So what we're looking at is density of states near the Fermi level and volume per atom for 15 crystals of space group Pmm2, all calculated with rev-vdW-DF2 in CP2K.

| crystal | DOS within 0.2 eV of the Fermi level (states/eV per atom) | volume per atom (Å³) |
|---|---|---|
| Cd2Sn2Te3Se | 0.210 | 29.99 |
| Hg3SnTeS3 | 0.280 | 24.31 |
| CdHg3TeS3 | 0.420 | 23.30 |
| GaInSbN | 0.308 | 21.88 |
| Ag3As | 0.316 | 18.12 |
| HfTiW2Si4 | 0.461 | 15.67 |
| Al2In2PN3 | 0.084 | 15.23 |
| Cu6SnSb | 0.244 | 15.14 |
| Ni5PdSn2 | 0.671 | 13.76 |
| Al2Ga2PN3 | 0.041 | 13.14 |
| HfSiC2 | 0.362 | 12.44 |
| NbWCN | 0.114 | 10.75 |
| TaWCN | 0.087 | 10.62 |
| TiNbN2 | 0.610 | 10.38 |
| Al2B2PN3 | 0.177 | 9.64 |

For density of states near the Fermi level and volume per atom, there's no clear pattern across the table. For volume per atom, the two ends are Cd2Sn2Te3Se at 29.99 Å³ and Al2B2PN3 at 9.64 Å³.

Whether all of these crystals can be made is a separate question that calculations of this kind do not answer, since some exist only on paper.